The table lists the surface energy and density of states near the Fermi level of 10 films that contain germanium, calculated with PBEsol in CP2K 2026.2.

```json
[
  {"crystal": "WMoSi2Ge2(110)", "crystal structure": "C2/m", "film": "12.0 Å", "surface energy (J/m²)": 2.011, "DOS within 0.2 eV of the Fermi level (states/eV per atom)": 0.45},
  {"crystal": "NiGe(100)", "crystal structure": "Pnma", "film": "8.0 Å", "surface energy (J/m²)": 1.983, "DOS within 0.2 eV of the Fermi level (states/eV per atom)": 0.57},
  {"crystal": "WMo2Si2Ge4(001)", "crystal structure": "C2/m", "film": "6.2 Å", "surface energy (J/m²)": 1.645, "DOS within 0.2 eV of the Fermi level (states/eV per atom)": 0.66},
  {"crystal": "TiTaSi2Ge2(110)", "crystal structure": "F222", "film": "4.2 Å", "surface energy (J/m²)": 1.477, "DOS within 0.2 eV of the Fermi level (states/eV per atom)": 0.46},
  {"crystal": "MgMnGe(100)", "crystal structure": "P4/nmm", "film": "9.6 Å", "surface energy (J/m²)": 1.427, "DOS within 0.2 eV of the Fermi level (states/eV per atom)": 0.70},
  {"crystal": "NiPd2RuGe2(001)", "crystal structure": "P-4m2", "film": "19.2 Å", "surface energy (J/m²)": 1.376, "DOS within 0.2 eV of the Fermi level (states/eV per atom)": 0.85},
  {"crystal": "TiNiGe2(100)", "crystal structure": "Pmn2_1", "film": "7.7 Å", "surface energy (J/m²)": 1.276, "DOS within 0.2 eV of the Fermi level (states/eV per atom)": 0.59},
  {"crystal": "BaCo2Ge2(100)", "crystal structure": "I4/mmm", "film": "4.0 Å", "surface energy (J/m²)": 1.266, "DOS within 0.2 eV of the Fermi level (states/eV per atom)": 0.70},
  {"crystal": "NiPtGe2(100)", "crystal structure": "Pmn2_1", "film": "3.6 Å", "surface energy (J/m²)": 1.143, "DOS within 0.2 eV of the Fermi level (states/eV per atom)": 0.40},
  {"crystal": "CoPdSiGe(001)", "crystal structure": "P2_1", "film": "9.4 Å", "surface energy (J/m²)": 1.068, "DOS within 0.2 eV of the Fermi level (states/eV per atom)": 0.61}
]
```

Within this set, knowing the surface energy of a crystal says little about its density of states near the Fermi level. In this set, NiPtGe2(100) has the lowest density of states near the Fermi level, 0.40 states/eV per atom, and NiPd2RuGe2(001) the highest, 0.85 states/eV per atom.